The table lists volume per atom and band gap for 8 crystals of space group Cm. All values were calculated with r2SCAN in the unnamed code.

```
crystal	volume per atom (Å³)	band gap (eV)
ZnCd2HgSe4	27.386	0.655
Zn4Cd2Te3S3	25.739	1.007
AlGaIn2S6	21.185	1.756
Si8Ge2SnC	19.643	0.000
W2MoSi5Ge	13.670	0.000
Ti2WMoO8	12.200	0.489
MnZn5O6	12.049	0.000
ScGa3O6	10.586	3.574
```

Sorting the table by volume per atom leaves the band gap without any clear pattern.